# Worked example on films with (11-20) faces: band gap, ionisation energy and electron affinity

In the table, 9 films with (11-20) faces appear with their band gap, ionisation energy and electron affinity. Each value was calculated with PBE+D4 in VASP. We took the crystal structures as previously relaxed with PBEsol.

<table>
<tr><th>crystal</th><th>crystal structure</th><th>film</th><th>band gap (eV)</th><th>ionisation energy (eV)</th><th>electron affinity (eV)</th></tr>
<tr><td>KNaI2(11-20)</td><td>R-3m</td><td>9.4 Å</td><td>3.5</td><td>5.526</td><td>2.1</td></tr>
<tr><td>InN(11-20)</td><td>wurtzite</td><td>3.5 Å</td><td>1.1</td><td>5.447</td><td>4.4</td></tr>
<tr><td>GaAlAs2(11-20)</td><td>P3m1</td><td>8.0 Å</td><td>1.4</td><td>5.339</td><td>3.9</td></tr>
<tr><td>GaInAsP(11-20)</td><td>P3m1</td><td>8.1 Å</td><td>1.5</td><td>5.196</td><td>3.7</td></tr>
<tr><td>In2AsP(11-20)</td><td>R3m</td><td>4.2 Å</td><td>1.6</td><td>5.195</td><td>3.6</td></tr>
<tr><td>GaIn2SbAs2(11-20)</td><td>P3m1</td><td>4.3 Å</td><td>1.4</td><td>5.032</td><td>3.7</td></tr>
<tr><td>SrAl2Si2(11-20)</td><td>P-3m1</td><td>8.4 Å</td><td>0.4</td><td>3.637</td><td>3.2</td></tr>
<tr><td>Ca2BrN(11-20)</td><td>R-3m</td><td>3.7 Å</td><td>1.1</td><td>2.908</td><td>1.8</td></tr>
<tr><td>BaSrNF(11-20)</td><td>R3m</td><td>5.8 Å</td><td>0.3</td><td>2.202</td><td>1.9</td></tr>
</table>

The band gap was largest for KNaI2(11-20) and smallest for BaSrNF(11-20), with values of 3.5 eV and 0.3 eV. The table showed a tendency for the ionisation energy to be higher in crystals whose band gap was larger. For In2AsP(11-20) compared with InN(11-20), the tendency was reversed. The band gap was 1.6 eV against 1.1 eV, while the ionisation energy was 5.195 eV against 5.447 eV, so In2AsP(11-20) had the larger band gap and still the lower ionisation energy. Taking only the 3 crystals that contain nitrogen, we obtained a mean band gap of 0.8 eV, compared with 1.6 eV for all others.